For 6 crystals that contain silicon, the effective hole mass and band gap were calculated with PBEsol+D3(BJ) in SIESTA 5.4.2 and are given in the table. Structures had been relaxed with PBEsol before these calculations. The formula alone determines the mean atomic mass given in the table.

| crystal | structure | hole mass (mₑ) | mean atomic mass (u) | band gap (eV) |
|---|---|---|---|---|
| ZnSiN2 | R-3m | 0.65 | 30 | 2.42 |
| SiCO4 | P2 | 3.94 | 17 | 6.47 |
| Mg2SiSnN4 | I-4 | 1.05 | 31 | 2.24 |
| SiO2 | I-42d | 3.19 | 20 | 6.31 |
| Si2As2O | Cmc2_1 | 0.62 | 44 | 1.06 |
| ZnSiCS | R3m | 0.48 | 34 | 0.81 |

Band gap ranges from 0.81 eV for ZnSiCS to 6.47 eV for SiCO4. As a rule, a larger band gap goes with a larger effective hole mass, though not in every case. The tendency fails for ZnSiN2 and Mg2SiSnN4. Although ZnSiN2 has the larger band gap (2.42 eV against 2.24 eV), its effective hole mass is smaller (0.65 mₑ against 1.05 mₑ). For the 3 crystals that contain oxygen, the mean band gap is 4.61 eV, against 1.82 eV for the others.